For 6 films with (100) faces, the maximum atomic spin moment, surface energy, density of states near the Fermi level and work function were computed with VASP using PBEsol. The values are collected in the table below.

```
crystal,crystal structure,film,max. spin moment of an atom (μB),surface energy (J/m²),DOS within 0.2 eV of the Fermi level (states/eV per atom),work function (eV)
Ni5Pd(100),C2/m,15.1 Å,0.784,2.422,1.73,4.73
Co2Pd(100),Immm,3.9 Å,1.979,2.361,1.19,4.59
GdFe2Ge2(100),I4/mmm,6.0 Å,6.722,1.987,0.93,3.99
Mn2Ga5(100),P4/mbm,4.3 Å,2.124,1.397,0.68,4.37
MoO2(100),rutile,4.6 Å,0.889,1.339,0.74,4.45
NbVSe4(100),Cmmm,4.3 Å,0.208,0.726,1.00,5.10
```

Crystals with a larger maximum atomic spin moment tend to have a smaller work function. A comparison of Co2Pd(100) with MoO2(100) runs the other way. With 1.979 μB against 0.889 μB, the maximum atomic spin moment of Co2Pd(100) is larger, while its work function, 4.59 eV against 4.45 eV, is larger. No crystal in the table exceeds NbVSe4(100) in work function (5.10 eV), and none falls below GdFe2Ge2(100) (3.99 eV).